## Elastic constant C44, longitudinal speed of sound and formation energy of crystals of two elements

The following table covers 11 crystals of two elements and gives their elastic constant C44, longitudinal speed of sound and formation energy as calculated with r2SCAN in VASP.

| crystal | structure | C44 (GPa) | longitudinal speed of sound (km/s) | formation energy (eV/atom) |
|---|---|---|---|---|
| WSe3 | P6/mmm | 16.0 | 4.45 | 0.1540 |
| MgSe | wurtzite | 16.2 | 4.75 | -1.4753 |
| PbF2 | fluorite | 23.6 | 3.77 | -2.5858 |
| PdSe2 | Pa-3 | 27.6 | 3.95 | -0.2882 |
| ThAs | CsCl type | 29.3 | 3.78 | -1.2567 |
| MoO3 | P4/nmm | 44.5 | 7.14 | -2.0985 |
| LiF | rock salt | 80.4 | 8.15 | -3.2285 |
| TiFe | CsCl type | 89.3 | 7.25 | -0.2428 |
| FePd3 | Cu3Au type | 100.5 | 5.17 | -0.1574 |
| VRu | CsCl type | 103.3 | 6.43 | -0.2744 |
| NbSi2 | P6_422 | 144.9 | 8.27 | -0.5340 |

At 8.27 km/s, the longitudinal speed of sound of NbSi2 is the highest in the set. PbF2 has the lowest, 3.77 km/s. In general, where the longitudinal speed of sound is higher, the elastic constant C44 is higher too.

MgSe and ThAs go the other way. MgSe has the higher longitudinal speed of sound, 4.75 km/s against 3.78 km/s, and still its elastic constant C44 is lower, 16.2 GPa against 29.3 GPa. The longitudinal speed of sound hardly separates LiF (8.15 km/s) from NbSi2 (8.27 km/s), while the elastic constant C44 does: 80.4 GPa against 144.9 GPa. The 3 crystals that contain selenium have a mean longitudinal speed of sound of 4.38 km/s, the others 6.25 km/s.